# Calculated values of volume per atom, band gap and effective electron mass for crystals that contain gallium

Using SIESTA, AM05 calculations were carried out for 12 crystals that contain gallium. The table holds their calculated volume per atom, band gap and effective electron mass.

```
crystal	structure	volume per atom (Å³)	band gap (eV)	electron mass (mₑ)
AlGaO3	R3c	9.2	3.656	0.321
Al2GaBN4	I-42m	9.4	2.994	0.380
AlGa2InO6	R3	10.3	2.418	0.233
ScGa3O6	R3	10.3	3.138	0.306
Al2GaInO6	Cm	10.5	2.361	0.276
AlGaIn2O6	R3	11.1	1.937	0.212
AlGa2InO6	Cm	11.4	2.107	0.245
Li2GaRhO4	P-3m1	11.4	0.458	0.394
Al2Ga4P3N3	C222	15.2	0.950	0.154
GaBSbP	P3m1	19.3	0.712	0.383
Al2GaInP4	R3m	21.9	1.222	0.358
AlGaTeS2	Imm2	25.5	1.938	0.364
```

The band gap was largest for AlGaO3, with 3.656 eV, and smallest for Li2GaRhO4, with 0.458 eV. Crystals with a larger volume per atom mostly had a smaller band gap. Against this, AlGaTeS2 had a larger volume per atom than Li2GaRhO4 (25.5 Å³ and 11.4 Å³), while its band gap was larger (1.938 eV and 0.458 eV). For the 3 entries that contain phosphorus, the mean band gap came to 0.961 eV. For the others it came to 2.334 eV.

Some of the crystals here exist only on paper, and the calculations did not indicate which of them can be made.